Computed defect formation energy, maximum shift of a host atom and outward shift of the neighbours for a set of sulfur vacancies in crystals that contain sulfur

Unnamed-code calculations at the PBE level supplied the defect formation energy, maximum shift of a host atom and outward shift of the neighbours of the 15 sulfur vacancies in crystals that contain sulfur collected here.

| crystal | crystal structure | defect | defect formation energy (eV) | max. shift of a host atom (Å) | mean outward shift of neighbours (Å) |
|---|---|---|---|---|---|
| PbS | rock salt | S vacancy, cell of 31 atoms | 0.950 | 0.054 | -0.05 |
| CdHgS2 | Cm | S vacancy (site 1 of 6), cell of 35 atoms | 1.673 | 0.751 | -0.09 |
| Li6WSiS8 | P-42m | S vacancy (4-fold site), cell of 31 atoms | 1.779 | 0.596 | 0.51 |
| TiSeS | – | S vacancy, sheet, cell of 35 atoms | 1.836 | 0.430 | 0.43 |
| Nb4PC2S | P-6m2 | S vacancy, +2.4% biaxial strain in the (0001) plane, cell of 31 atoms | 2.430 | 0.060 | 0.02 |
| GaCuSeS | Cc | S vacancy, +0.75% biaxial strain in the (001) plane, cell of 31 atoms | 2.530 | 0.667 | 0.12 |
| Zr2TeSeS2 | – | S vacancy (site 2 of 2), sheet, cell of 35 atoms | 3.097 | 0.465 | 0.46 |
| LiZr4CuS8 | F-43m | S vacancy (next to 1 Li and 3 Zr), cell of 27 atoms | 3.448 | 1.712 | 0.74 |
| TaTeS | F-43m | S vacancy, cell of 23 atoms | 3.488 | 0.120 | -0.05 |
| Zn2SeS | P-4m2 | S vacancy, cell of 31 atoms | 3.511 | 0.652 | -0.04 |
| ZnS | wurtzite | S vacancy, cell of 35 atoms | 3.631 | 0.561 | -0.24 |
| LuHS | P4/nmm | S vacancy, cell of 23 atoms | 3.655 | 0.057 | -0.01 |
| MgZn5S6 | Cm | S vacancy (site 1 of 6), cell of 35 atoms | 3.689 | 0.560 | -0.22 |
| La4MgS6O | P6_3mc | S vacancy (5-fold site), cell of 23 atoms | 3.870 | 0.415 | -0.04 |
| Be4Se3S | P-43m | S vacancy, cell of 63 atoms | 5.186 | 0.084 | -0.08 |

There is no obvious trend linking maximum shift of a host atom to outward shift of the neighbours among these crystals. All defects here carry no charge. Their energies assume that atoms are exchanged with the pure elements.